We calculated the Young's modulus, Poisson's ratio and volume per atom of 14 crystals that contain selenium with PET-MAD-S 1.6+D3(BJ), using UPET 0.3.1. The results are listed below.

| crystal | structure | Young's modulus (GPa) | Poisson's ratio | volume per atom (Å³) |
|---|---|---|---|---|
| CaSe | rock salt | 87.10 | 0.2206 | 25.72 |
| Zr2HfSe3S3 | P3m1 | 58.44 | 0.2338 | 23.90 |
| Sb2SeSI2 | P2_1/m | 27.12 | 0.2764 | 31.00 |
| Mo2TeSe3 | Pmc2_1 | 81.09 | 0.1791 | 21.93 |
| TiSn2Se2S4 | P-3m1 | 57.08 | 0.2490 | 22.80 |
| MgHgTeSe | R3m | 38.67 | 0.3514 | 30.54 |
| AlGa2Tl3Se3S3 | Cm | 45.26 | 0.2616 | 25.71 |
| Mg7CdTe2Se2S4 | Pm | 47.30 | 0.3427 | 25.90 |
| In2SeS | P6_3mc | 41.51 | 0.2793 | 27.84 |
| In6TeSe2S3 | Cm | 38.96 | 0.2787 | 28.80 |
| ScSbTeSe2 | P2/m | 51.03 | 0.2374 | 27.40 |
| Rb2B2SeS5 | P2_1 | 27.68 | 0.2899 | 23.16 |
| Rb8SeS3 | Pm-3m | 19.60 | 0.3188 | 38.96 |
| Cd4Te3Se | P-43m | 34.97 | 0.3601 | 32.98 |

The Young's modulus and the volume per atom tend to move in opposite directions: a higher Young's modulus usually comes with a smaller volume per atom. ScSbTeSe2 and Rb2B2SeS5 run counter to this tendency. The Young's modulus of ScSbTeSe2 (51.03 GPa) exceeds that of Rb2B2SeS5 (27.68 GPa), whereas the volume per atom of ScSbTeSe2 (27.40 Å³) is larger than that of Rb2B2SeS5 (23.16 Å³). Of all entries, Rb8SeS3 has the largest volume per atom (38.96 Å³) and Mo2TeSe3 the smallest volume per atom (21.93 Å³). Keep in mind that such calculations do not show whether a crystal can be made. Some of the crystals listed exist only on paper.